Calculations with SevenNet-l3i5 in SevenNet gave formation energy and density for 11 crystals of space group P3m1. The table collects the results.

| crystal | formation energy (eV/atom) | density (g/cm³) |
|---|---|---|
| Ti3V3Si2C4 | -0.747 | 4.921 |
| MgCdTe2 | -0.673 | 4.579 |
| CdSnN2 | 0.344 | 6.542 |
| Cd6TeS5 | -0.595 | 4.811 |
| Si3Pb4C | 0.784 | 6.698 |
| TaNbC | -0.582 | 11.151 |
| CdHgO2 | -0.589 | 8.037 |
| Mg3Zn5O8 | -1.890 | 4.438 |
| CuBiTe2 | -0.040 | 6.623 |
| MgZnSn2O4 | -1.424 | 5.138 |
| Ni3PtSiGe | -0.418 | 9.974 |

Of the crystals in the table, TaNbC has the highest density, at 11.151 g/cm³. The lowest density belongs to Mg3Zn5O8, at 4.438 g/cm³. In most pairs of crystals, the one with the higher density also has the higher formation energy. One exception is TaNbC. Its density of 11.151 g/cm³ exceeds the 6.542 g/cm³ of CdSnN2. Its formation energy, -0.582 eV/atom, is nevertheless lower than the 0.344 eV/atom of CdSnN2.